This table contains calculated values of the effective electron mass, band gap and effective hole mass for 12 crystals of space group C2. The calculations were made with r2SCAN in the unnamed code.

```
crystal        electron mass (mₑ)  band gap (eV)  hole mass (mₑ)
Cd2Ge2AsP3                  0.079            0.9           0.157
Ga2Cu2Te3S                  0.099            0.8           0.243
Ga3In2N5                    0.103            1.0           0.274
Al3Ga2InSb4P2               0.106            0.6           0.168
Mg2Cd2HgTeSe4               0.142            1.4           0.345
Ga2Cu2TeS3                  0.147            1.0           0.345
ZnCu2SiSe2S2                0.183            1.2           0.474
YSc2Al2GaN6                 0.433            1.5           0.472
SiGe3O8                     0.492            4.6           2.714
ScGaSi2O7                   0.781            4.9           2.160
Zn2Cd3Sn3O8                 0.910            1.0           0.878
TiSiO4                      2.523            4.1           2.162
```

The band gap ranges from 0.6 eV for Al3Ga2InSb4P2 to 4.9 eV for ScGaSi2O7. The effective hole mass mostly increases along with the band gap. An exception is Mg2Cd2HgTeSe4: its band gap is larger than that of Zn2Cd3Sn3O8 (1.4 eV against 1.0 eV), yet its effective hole mass is smaller (0.345 mₑ against 0.878 mₑ).